This table gives calculated values of the work function and mean nearest-neighbour distance for 11 films with (001) faces. All values come from r2SCAN calculations run in the unnamed code.

| crystal | crystal structure | film | work function (eV) | mean nearest-neighbour distance (Å) |
|---|---|---|---|---|
| La(001) | fcc | 12.8 Å | 2.728 | 3.595 |
| Ag2Au(001) | – | 12 Å, Au at the surface | 5.008 | 2.829 |
| Ir(001) | fcc | 15.3 Å | 5.623 | 2.679 |
| W(001) | bcc | 8.0 Å | 4.128 | 2.667 |
| SrSi2(001) | P4_132 | 8.2 Å | 3.583 | 2.596 |
| ZrSi(001) | Pnma | 7.9 Å | 3.927 | 2.564 |
| PtSbAs(001) | P2_13 | 15.6 Å | 5.064 | 2.532 |
| ThN(001) | rock salt | 7.7 Å | 2.185 | 2.519 |
| Ca2InN(001) | Cmcm | 12.5 Å | 3.266 | 2.502 |
| PtSi(001) | Pnma | 11.8 Å | 4.821 | 2.399 |
| Co2PtSi6(001) | Immm | 17.3 Å | 4.977 | 2.302 |

The work function and the mean nearest-neighbour distance vary here without any evident relation to each other. Of all crystals in the table, La(001) has the largest mean nearest-neighbour distance (3.595 Å), and Co2PtSi6(001) has the smallest mean nearest-neighbour distance (2.302 Å).